On the maximum atomic spin moments of crystals of two elements

The following table gathers calculated maximum atomic spin moments for 8 crystals of two elements. The calculations were performed in VASP 6.6.1 at the LDA+U level. Before these calculations, the structures were relaxed using PBE. The column giving the mean atomic mass is derived from the formula, not from the calculations.

| crystal | mean atomic mass (u) | max. spin moment of an atom (μB) |
|---|---|---|
| VO2 (I4/m) | 27.65 | 1.114 |
| VO2 (fluorite) | 27.65 | 1.220 |
| VO2 (rutile) | 27.65 | 1.134 |
| V2O3 (R-3c) | 29.98 | 1.928 |
| FeO (NiAs type) | 35.92 | 3.753 |
| FeO (P4_2/mmc) | 35.92 | 3.727 |
| FeO (rock salt) | 35.92 | 3.792 |
| CoO (I-4m2) | 37.47 | 2.562 |

The extremes of maximum atomic spin moment are found in FeO (rock salt) (3.792 μB) and VO2 (I4/m) (1.114 μB). In most cases, the crystal with the larger maximum atomic spin moment of a given pair is also the one with the higher mean atomic mass. Compare FeO (NiAs type) with CoO: the maximum atomic spin moment is larger for FeO (NiAs type) (3.753 μB, against 2.562 μB), whereas the mean atomic mass is lower (35.92 u, against 37.47 u). Those crystals that contain iron, 3 in number, average 3.757 μB in maximum atomic spin moment, whereas the rest average 1.592 μB.